# Table of band gap and formation energy for crystals of space group Amm2 that contain oxygen

For 9 crystals of space group Amm2 that contain oxygen I give here the band gap and formation energy. The values come from my own calculations with PBEsol, run in Quantum ESPRESSO. The column of mean atomic mass needs no calculation, since the formula fixes it. Not all of these crystals need be possible to make, and calculations of this kind cannot settle the question. Some exist only on paper.

```
crystal     band gap (eV)  mean atomic mass (u)  formation energy (eV/atom)
Mg2CrMoO8           2.619                  27.0                      -2.268
NbGe2SbO6           1.635                  45.6                      -1.560
ZnCdSn4O10          0.698                  50.8                      -1.562
ZnCdW4O10           0.000                  67.1                      -1.545
CaNb2PbO6           0.000                  52.9                      -2.473
NiAgO4              0.000                  38.4                      -0.061
Zn3CdO4             0.279                  46.6                      -1.302
ZnCdSi4O10          2.752                  28.1                      -2.276
ZnCdGe4O10          1.315                  39.3                      -1.538
```

I see a general tendency for the mean atomic mass to be lower in crystals whose band gap is larger. ZnCdSn4O10 has a larger band gap than NiAgO4 (0.698 eV against 0.000 eV), yet its mean atomic mass is higher: 50.8 u against 38.4 u. In the series ZnCdSi4O10 2.752 eV, ZnCdGe4O10 1.315 eV, ZnCdSn4O10 0.698 eV a single element is replaced by the next one down its group each time, and each replacement lowers the band gap.